The table below lists the bulk modulus and maximum zone-centre phonon frequency without LO shift of 16 crystals of space group P2/m, calculated with PBE+D3(BJ) in the unnamed code.

| crystal | bulk modulus (GPa) | max. phonon at Γ, no LO shift (cm⁻¹) |
|---|---|---|
| NbSbS4 | 39.4 | 333.2 |
| HfTiSe2S2 | 38.8 | 326.9 |
| TaAsBr8 | 15.8 | 246.7 |
| TaSnSe4 | 36.3 | 218.5 |
| NbSnS4 | 38.5 | 330.3 |
| PtReS4 | 62.0 | 377.0 |
| ZrTi2SnTe8 | 35.8 | 237.1 |
| In4Te3S3 | 35.1 | 260.4 |
| In4Se3S3 | 36.6 | 273.8 |
| TaBiBr8 | 14.6 | 245.9 |
| PtSnS4 | 44.9 | 331.9 |
| As4Te3S3 | 42.3 | 279.6 |
| ZrHf2TiS8 | 40.4 | 337.7 |
| GeSeS | 39.3 | 345.4 |
| CaCdI4 | 15.3 | 202.6 |
| TiPtSe2S2 | 41.7 | 319.0 |

The highest bulk modulus in the table belongs to PtReS4, at 62.0 GPa, while the lowest is that of TaBiBr8, at 14.6 GPa. The maximum zone-centre phonon frequency without LO shift and the bulk modulus tend to increase together: crystals with a higher maximum zone-centre phonon frequency without LO shift mostly show a higher bulk modulus. The tendency does not hold for GeSeS and As4Te3S3. The maximum zone-centre phonon frequency without LO shift is 345.4 cm⁻¹ for GeSeS and 279.6 cm⁻¹ for As4Te3S3, but the bulk modulus of GeSeS, 39.3 GPa, is lower than the 42.3 GPa of As4Te3S3. A mean bulk modulus of 41.7 GPa is found for the 11 crystals that contain sulfur, compared with 23.6 GPa for the rest of the table.